### Calculated density and mean nearest-neighbour distance for crystals of space group Amm2 that contain oxygen

UPET 0.3.1 was used to calculate the density and mean nearest-neighbour distance of 10 crystals of space group Amm2 that contain oxygen with PET-OMat-S, and the results were entered in the table. Unlike the other columns, the mean atomic mass was derived from the formula rather than calculated.

| crystal | mean atomic mass (u) | density (g/cm³) | mean nearest-neighbour distance (Å) |
|---|---|---|---|
| Hf4ZnCdO10 | 65.7 | 7.724 | 2.0362 |
| ZrHf2TaO8 | 63.1 | 9.430 | 2.0712 |
| TaW2O8 | 61.5 | 8.370 | 1.9548 |
| Ta3NbO10 | 56.8 | 5.311 | 1.8846 |
| WSnO5 | 54.6 | 6.230 | 1.9248 |
| MgTa2SnO8 | 52.7 | 6.206 | 1.9343 |
| WGeO5 | 48.1 | 6.131 | 1.8879 |
| WMoO6 | 47.0 | 5.431 | 1.8313 |
| WSiO5 | 41.7 | 5.794 | 1.8338 |
| Mg2CrWO8 | 34.4 | 4.271 | 1.7821 |

The crystals with the higher density generally also had the larger mean nearest-neighbour distance. An exception was TaW2O8: its density of 8.370 g/cm³ was higher than the 7.724 g/cm³ of Hf4ZnCdO10, yet its mean nearest-neighbour distance, 1.9548 Å, was smaller than that of Hf4ZnCdO10, 2.0362 Å. The series WSiO5 1.8338 Å, WGeO5 1.8879 Å, WSnO5 1.9248 Å showed the mean nearest-neighbour distance increasing steadily as one element moved down its group. The largest mean nearest-neighbour distance was calculated for ZrHf2TaO8, at 2.0712 Å, and the smallest mean nearest-neighbour distance for Mg2CrWO8, at 1.7821 Å.